Using PBE as implemented in VASP, the Fermi velocity, Young's modulus and transverse speed of sound of 13 crystals of space group Cmmm were calculated. The results are shown below.

| crystal | mean Fermi velocity (×10⁵ m/s) | Young's modulus (GPa) | transverse speed of sound (km/s) |
|---|---|---|---|
| ZnAg3 | 10.489 | 74 | 1.7 |
| HfW | 4.976 | 163 | 1.9 |
| ZrW | 5.014 | 131 | 2.0 |
| AgMo3 | 5.615 | 120 | 2.1 |
| TiMo | 4.364 | 120 | 2.4 |
| Hf2AlGa | 4.457 | 150 | 2.4 |
| TaCr | 5.065 | 200 | 2.4 |
| TaAl | 5.649 | 170 | 2.5 |
| CrW | 5.205 | 338 | 3.1 |
| TiMo3 | 4.269 | 232 | 3.2 |
| NbMo3 | 6.753 | 268 | 3.2 |
| NbAl | 5.151 | 181 | 3.4 |
| Ti2AlGa | 3.209 | 177 | 3.8 |

In general, the Young's modulus tends to be higher where the transverse speed of sound is higher, though not in every case. Not every pair follows the pattern. For Ti2AlGa and CrW, the transverse speeds of sound are 3.8 km/s and 3.1 km/s, so Ti2AlGa has the higher transverse speed of sound, yet the Young's moduli are 177 GPa and 338 GPa, and the Young's modulus of Ti2AlGa is the lower one. Averaged over the 3 crystals that contain titanium, the transverse speed of sound is 3.1 km/s, compared with 2.5 km/s for the rest. Among these crystals, Ti2AlGa has the highest transverse speed of sound, at 3.8 km/s, and ZnAg3 the lowest, at 1.7 km/s.